Crystals of space group P6_3mc: minimum optical phonon frequency and volume per atom

The table lists minimum optical phonon frequency and volume per atom for 9 crystals of space group P6_3mc, calculated with PET-MAD-S 1.6+D3(BJ) in UPET 0.3.1.

| crystal | min. optical phonon at Γ (cm⁻¹) | volume per atom (Å³) |
|---|---|---|
| BiTeI | 18 | 37.8 |
| BiTeBr | 20 | 34.7 |
| BiTeCl | 20 | 32.8 |
| Ta3SeI7 | 16 | 30.8 |
| BiTeF | 12 | 27.1 |
| Al2SeS | 23 | 23.3 |
| ZrSiC2 | 82 | 13.3 |
| HfSiC2 | 63 | 13.0 |
| TiSiC2 | 129 | 11.6 |

Volume per atom spans from 11.6 Å³ for TiSiC2 to 37.8 Å³ for BiTeI. Minimum optical phonon frequency tends to be lower where volume per atom is larger. BiTeBr and BiTeF go against this: BiTeBr has the larger volume per atom (34.7 Å³ against 27.1 Å³) but the higher minimum optical phonon frequency (20 cm⁻¹ against 12 cm⁻¹). TiSiC2 11.6 Å³, ZrSiC2 13.3 Å³, HfSiC2 13.0 Å³: going down the group, volume per atom shows no steady trend. Mean volume per atom: 12.6 Å³ for the 3 crystals that contain carbon, 31.1 Å³ for the others.